Crystals of three elements compared by mean nearest-neighbour distance, band gap, elastic constant C11 and birefringence

For 12 crystals of three elements, the mean nearest-neighbour distance, band gap, elastic constant C11 and birefringence given here were calculated with PBE, using Quantum ESPRESSO 7.5.

| crystal | mean nearest-neighbour distance (Å) | band gap (eV) | C11 (GPa) | birefringence, extraordinary less ordinary index |
|---|---|---|---|---|
| SiGeO4 (F-43m) | 1.64 | 4.101 | 155.43 | 0.0000 |
| Si5SnC6 (P3m1) | 1.91 | 0.795 | 416.76 | 0.0847 |
| Al5GaN6 (R3) | 1.91 | 3.564 | 363.42 | 0.0464 |
| ScAl5N6 (R3) | 1.92 | 3.822 | 325.88 | 0.0607 |
| Si5PbC6 (P31m) | 1.92 | 2.025 | 414.37 | 0.0662 |
| ZnAl2O4 (spinel) | 1.94 | 3.862 | 273.86 | 0.0000 |
| BaTiO3 (R3m) | 2.05 | 2.618 | 218.66 | −0.1443 |
| Al4AsP3 (P-43m) | 2.40 | 1.308 | 118.65 | 0.0000 |
| SrCaF4 (P4/mmm) | 2.44 | 6.805 | 113.19 | 0.0000 |
| LaClO (P4/nmm) | 2.66 | 4.096 | 130.08 | −0.0622 |
| ZrPtGe (half-Heusler) | 2.68 | 1.192 | 204.00 | 0.0000 |
| CsTlI2 (P-3m1) | 3.68 | 2.874 | 14.13 | −0.0366 |

- For most pairs of crystals in the table, the one with the higher birefringence also has the higher elastic constant C11.
- The tendency does not hold for SrCaF4 and BaTiO3. With a birefringence of 0.0000, SrCaF4 exceeds BaTiO3 (-0.1443) in this respect, but its elastic constant C11 of 113.19 GPa is lower than that of BaTiO3, which is 218.66 GPa.
- At the upper end of the elastic constant C11 values stands Si5SnC6, with 416.76 GPa. At the lower end stands CsTlI2, with 14.13 GPa.
- The 3 crystals that contain silicon have a mean elastic constant C11 of 328.85 GPa, against 195.76 GPa for the remaining entries.